## Substitution energy, distance to the site's neighbours and change in volume per atom across iodine-doped crystals

Below are 7 iodine-doped crystals with their substitution energy, distance to the site's neighbours and change in volume per atom, each calculated with MACE-MPA-0 using MACE.

```
crystal,crystal structure,defect,substitution energy (eV),mean distance to neighbours (Å),change in volume (%)
ZnCdSeS,P3m1,"I-doped, −1% biaxial strain in the (0001) plane, cell of 36 atoms",0.891,2.91,1.330
NaLaSeO,R3m,"I-doped, cell of 52 atoms",0.485,3.29,1.601
SnS2,Fd-3m,"I-doped, cell of 48 atoms",0.283,3.04,1.956
Zn2SeS,P-4m2,"I-doped, cell of 32 atoms",0.888,2.81,2.244
GaIn2Te3,P-3m1,"I-doped, cell of 24 atoms",-0.105,3.31,2.517
Be3CdSe3S,R3m,"I-doped, cell of 32 atoms",1.790,2.65,3.136
Ag2S,Cmcm,"I-doped, cell of 24 atoms",0.414,2.96,3.948
```

The distance to the site's neighbours tends to be smaller where the substitution energy is higher. I-doped ZnCdSeS runs against this: its substitution energy is higher than that of I-doped Zn2SeS (0.891 eV against 0.888 eV), but its distance to the site's neighbours is larger (2.91 Å against 2.81 Å). The distance to the site's neighbours is largest for I-doped GaIn2Te3 (3.31 Å) and smallest for I-doped Be3CdSe3S (2.65 Å). All defects are neutral. Their energies refer to exchange of atoms with the pure elements.